Table of mean nearest-neighbour distance, band gap, electron affinity and ionisation energy for films that contain zirconium

Listed here are mean nearest-neighbour distance, band gap, electron affinity and ionisation energy for 7 films that contain zirconium. They were obtained from calculations with SIESTA 5.4.2 at the PBE level.

```
crystal         crystal structure                    film  mean nearest-neighbour distance (Å)  band gap (eV)  electron affinity (eV)  ionisation energy (eV)
Zr3Ti2O10(100)                  –  9 Å, Ti at the surface                               1.9802            1.6                     4.3                    5.89
Sr2ZrHfO6(001)             P2_1/c                  11.7 Å                               2.1243            3.6                     1.9                    5.52
Zr3Hf2O10(100)                  –  9 Å, Hf at the surface                               2.0652            3.1                     2.0                    5.08
MgZrSb2(11-20)               R-3m                   4.0 Å                               2.8365            0.9                     4.0                    4.94
ZrTiO4(010)                  P2/c                  11.0 Å                               1.9255            2.7                     2.8                    5.57
Zr3Sn2O10(100)                  –  9 Å, Sn at the surface                               2.1061            0.4                     5.3                    5.70
ZrO2(100)                P4_2/nmc                   5.4 Å                               2.0697            2.5                     2.2                    4.71
```

The band gap ranges from 0.4 eV for Zr3Sn2O10(100) to 3.6 eV for Sr2ZrHfO6(001). A larger electron affinity mostly goes with a smaller band gap in this set. Zr3Ti2O10(100) and MgZrSb2(11-20) do not follow this tendency. Zr3Ti2O10(100) has the larger electron affinity (4.3 eV against 4.0 eV), but its band gap (1.6 eV) is larger than that of MgZrSb2(11-20) (0.9 eV).